### Computed mean nearest-neighbour distance, formation energy and density for crystals of space group P6_3/mmc that contain molybdenum

Table 1 lists the mean nearest-neighbour distance, formation energy and density of 10 crystals of space group P6_3/mmc that contain molybdenum. I calculated all values with PET-OMat-S in UPET 0.3.1.

| crystal | mean nearest-neighbour distance (Å) | formation energy (eV/atom) | density (g/cm³) |
|---|---|---|---|
| Mo3Sn | 2.733 | 0.16 | 9.794 |
| Ir3Mo | 2.720 | -0.36 | 19.128 |
| Rh3Mo | 2.697 | -0.27 | 11.776 |
| Ru3Mo | 2.686 | -0.06 | 11.643 |
| MoAs | 2.555 | -0.19 | 8.693 |
| Co3Mo | 2.492 | -0.07 | 9.901 |
| Co2Mo | 2.448 | 0.02 | 9.856 |
| Mo2N | 2.169 | -0.34 | 9.330 |
| MoN | 2.167 | -0.48 | 9.047 |
| CuMoN2 | 2.128 | 0.05 | 7.836 |

At 19.128 g/cm³, the density of Ir3Mo is the highest in the table. The lowest density, 7.836 g/cm³, belongs to CuMoN2. On the whole, the mean nearest-neighbour distance rises with the density: where the density is higher, the mean nearest-neighbour distance is mostly larger too. An exception is Ru3Mo: its density of 11.643 g/cm³ is higher than that of Mo3Sn (9.794 g/cm³), but its mean nearest-neighbour distance is smaller, 2.686 Å compared with 2.733 Å. A further exception is found for Co2Mo and MoAs: Co2Mo has the higher density (9.856 g/cm³ against 8.693 g/cm³), yet its mean nearest-neighbour distance of 2.448 Å is smaller than the 2.555 Å of MoAs. The density increases steadily along the series Co3Mo 9.901 g/cm³, Rh3Mo 11.776 g/cm³, Ir3Mo 19.128 g/cm³, in which a single element moves down its group.